## Density of states near the Fermi level and change in volume per atom across a set of point defects in crystals that contain mercury

None of the values in this table are measured. The density of states near the Fermi level and change in volume per atom of these 9 point defects in crystals that contain mercury come from PBEsol calculations carried out in Quantum ESPRESSO.

| crystal | crystal structure | defect | DOS within 0.4 eV of the Fermi level (states/eV per atom) | change in volume (%) |
|---|---|---|---|---|
| Hg2TeS | R3m | Sb-doped, cell of 28 atoms | 0.2 | 1.49 |
| SrHg2Si2 | Imm2 | 25% Al, −1.2% biaxial strain in the (001) plane | 0.3 | 1.30 |
| LaHg | P4/mmm | 25% Cd, +3% biaxial strain in the (001) plane | 1.1 | 0.39 |
| HgPtSn | half-Heusler | Zn-doped, cell of 24 atoms | 0.4 | 0.34 |
| CaHg | CsCl type | Ga-doped, cell of 32 atoms | 0.6 | -0.39 |
| InHgPt | P3m1 | Si-doped, cell of 36 atoms | 0.4 | -1.11 |
| LiHg | CsCl type | Au-doped, cell of 32 atoms | 0.3 | -1.27 |
| Hg | P6/mmm | Mg-doped, cell of 27 atoms | 0.3 | -1.46 |
| Rb2Hg7 | P-3m1 | 16.7% Ba | 0.4 | -1.57 |

Sorting the table by change in volume per atom does not put the density of states near the Fermi level in any recognisable order. The largest change in volume per atom in the table belongs to Sb-doped Hg2TeS, at 1.49 %, and the smallest to Rb2Hg7 with 16.7% Ba, at -1.57 %.